This entry records distance to the site's neighbours and change in volume per atom of 15 point defects in crystals that contain gallium. The values were calculated with PBE, using Quantum ESPRESSO 7.5.

| crystal | crystal structure | defect | mean distance to neighbours (Å) | change in volume (%) |
|---|---|---|---|---|
| Sc3GaN4 | P4/mmm | 25% Si | 2.801 | 22.720 |
| GaInN2 | Pmn2_1 | 25% S | 2.465 | 19.360 |
| Ga | Cmce | 25% Pb, +2.4% biaxial strain in the (100) plane | 3.000 | 19.317 |
| Ga2In3As5 | I-4m2 | 20% Te | 2.942 | 8.766 |
| GaN | wurtzite | S-doped, cell of 36 atoms | 2.302 | 4.458 |
| GaIn4Te5 | R-3m | 20% Br | 3.272 | 4.201 |
| ZnGa2O4 | spinel | Cd-doped, cell of 28 atoms | 2.219 | 2.929 |
| Ga2InBi3 | P3m1 | 12.5% Sn | 2.992 | 2.300 |
| GaIn2As2P | P3m1 | Pb-doped, cell of 24 atoms | 2.733 | 1.893 |
| AlGaCu2Se4 | I-4 | Mn-doped, cell of 32 atoms | 2.511 | 1.678 |
| GaIn3N4 | P-43m | Mg-doped, cell of 32 atoms | 2.115 | 0.752 |
| AlGa2N3 | Cm | 5.56% C | 1.972 | 0.746 |
| Ga2AsP | P-4m2 | 12.5% Si, +1% biaxial strain in the (001) plane | 2.413 | 0.286 |
| LaGaO3 | R-3c | Si-doped, cell of 30 atoms | 1.845 | -0.038 |
| ScAlGa2N4 | P3m1 | Mg-doped, cell of 32 atoms | 2.062 | -0.549 |

Of the crystals listed, Sc3GaN4 with 25% Si had the largest change in volume per atom, 22.720 %, and Mg-doped ScAlGa2N4 the smallest change in volume per atom, -0.549 %. In most pairs of crystals, the one with the larger change in volume per atom also had the larger distance to the site's neighbours. The comparison of GaInN2 with 25% S with Ga2InBi3 with 12.5% Sn ran the other way. With 19.360 % against 2.300 %, GaInN2 with 25% S had the larger change in volume per atom, yet its distance to the site's neighbours of 2.465 Å was smaller than the 2.992 Å of Ga2InBi3 with 12.5% Sn.